Table of minimum direct gaps for crystals that contain selenium

This entry gives the calculated minimum direct gaps for 6 crystals that contain selenium, obtained with PBE+D4 in VASP. The calculations use crystal structures relaxed beforehand with another method, PBE+D3(BJ). The formula of each crystal fixes its mean atomic mass, so this column is not a calculated result.

```json
[
  {"crystal": "Ga2TeSe (P3m1)", "mean atomic mass (u)": 87, "minimum direct gap (eV)": 0.308},
  {"crystal": "GaIn2Se2S (Cm)", "mean atomic mass (u)": 82, "minimum direct gap (eV)": 0.621},
  {"crystal": "Bi4Te3Se3 (P2/m)", "mean atomic mass (u)": 146, "minimum direct gap (eV)": 0.164},
  {"crystal": "Sb2Se3 (Pnma)", "mean atomic mass (u)": 96, "minimum direct gap (eV)": 0.819},
  {"crystal": "As2Se3 (P2_1/c)", "mean atomic mass (u)": 77, "minimum direct gap (eV)": 1.095},
  {"crystal": "Bi2Sb2Te2Se3S (Pm)", "mean atomic mass (u)": 119, "minimum direct gap (eV)": 0.553}
]
```

The minimum direct gap ranges from 0.164 eV for Bi4Te3Se3 to 1.095 eV for As2Se3. The table shows a tendency for the minimum direct gap to be smaller when the mean atomic mass is higher. Against the trend, the minimum direct gap of Sb2Se3 is larger than that of Ga2TeSe, 0.819 eV against 0.308 eV, although its mean atomic mass is higher, 96 u against 87 u. Averaged over the 3 crystals that contain tellurium, the minimum direct gap is 0.342 eV. The remaining crystals average 0.845 eV.